Crystals of space group Pm that contain phosphorus: density, volume per atom, effective electron mass and effective hole mass

Using VASP with PBEsol, we calculated the density, volume per atom, effective electron mass and effective hole mass of 10 crystals of space group Pm that contain phosphorus. The results are tabulated here.

```
crystal         density (g/cm³)  volume per atom (Å³)  electron mass (mₑ)  hole mass (mₑ)
Al6AsP5                    2.60                 20.86               0.307            0.33
Na6Mn2AsPC2O14             3.14                 12.23               0.560            3.08
Al8Sb3As2P3                3.54                 24.16               0.287            0.25
Al4Ga3InAs2P6              3.70                 21.51               0.301            0.22
Al6Sb2As3P                 3.74                 24.49               0.180            0.23
Al3InSbAsP2                3.88                 24.32               0.153            0.21
Al3Ga3Sb2As2P2             4.32                 23.89               0.149            0.18
AlGaIn5BP8                 4.37                 22.08               0.220            0.17
TaNbP2O10                  4.40                 13.36               2.659            3.31
In6AsP5                    4.92                 25.84               0.032            0.08
```

Across the set, volume per atom spans 12.23 Å³ (Na6Mn2AsPC2O14) to 25.84 Å³ (In6AsP5). A larger effective electron mass mostly goes with a smaller volume per atom, though not in every case. Compared with Al3Ga3Sb2As2P2, Al6Sb2As3P has a larger effective electron mass (0.180 mₑ versus 0.149 mₑ) and yet a larger volume per atom (24.49 Å³ versus 23.89 Å³).